**Computed shear moduli for crystals that contain selenium**

Using the unnamed code and r2SCAN+D4, we obtained the shear moduli of 6 crystals that contain selenium, listed in the table that follows. The mean atomic mass listed alongside is simply derived from each formula.

| crystal | mean atomic mass (u) | shear modulus (GPa) |
|---|---|---|
| Al2TeSe (P-6m2) | 65.1 | 15.9 |
| ZnSe (P4/nmm) | 72.2 | 17.4 |
| AlGaTeSe (P3m1) | 75.8 | 16.7 |
| ZnCdSe2 (P-4m2) | 83.9 | 14.2 |
| CdSe (P4/nmm) | 95.7 | 13.5 |
| CdSe (zinc blende) | 95.7 | 14.9 |

Looking at the shear modulus, the largest value belongs to ZnSe (17.4 GPa) and the smallest to CdSe (P4/nmm) (13.5 GPa). Crystals with a higher shear modulus tend to have a lower mean atomic mass, though not necessarily without exceptions. One departure concerns ZnSe and Al2TeSe. With 17.4 GPa, ZnSe has a higher shear modulus than Al2TeSe with 15.9 GPa, but its mean atomic mass is higher: 72.2 u compared with 65.1 u.